We calculated the volume per atom, density and formation energy of 11 crystals of space group I4/mmm that contain gold with PBE in SIESTA. The table reports the results. The formula alone fixes the mean atomic mass listed in the table.

| crystal | mean atomic mass (u) | volume per atom (Å³) | density (g/cm³) | formation energy (eV/atom) |
|---|---|---|---|---|
| Li3AuF4 | 36.7 | 11.96 | 5.097 | −2.174 |
| Cs2AuF4 | 77.0 | 22.61 | 5.653 | −2.116 |
| Na3AuCl4 | 51.0 | 23.02 | 3.676 | −1.422 |
| BaAu2S2 | 119.1 | 23.05 | 8.577 | −0.702 |
| AuPdSn | 140.7 | 19.67 | 11.880 | −0.265 |
| Cu3AuCl4 | 66.2 | 18.90 | 5.815 | −0.153 |
| CuAuSn | 126.4 | 18.73 | 11.206 | −0.051 |
| Ag3Au5 | 163.6 | 17.78 | 15.274 | −0.051 |
| Ag2Au | 137.6 | 17.86 | 12.794 | −0.026 |
| V4Au5 | 132.1 | 16.13 | 13.598 | 0.025 |
| Ni2Au | 104.8 | 13.19 | 13.194 | 0.139 |

Where the formation energy is higher, the density is usually higher too. Compare Ni2Au with Ag3Au5. The formation energy is 0.139 eV/atom for Ni2Au and −0.051 eV/atom for Ag3Au5. The density, however, is 13.194 g/cm³ for Ni2Au and 15.274 g/cm³ for Ag3Au5, so it is lower for Ni2Au. At 0.139 eV/atom, the formation energy of Ni2Au is the highest in the table. At the other end stands Li3AuF4, with −2.174 eV/atom.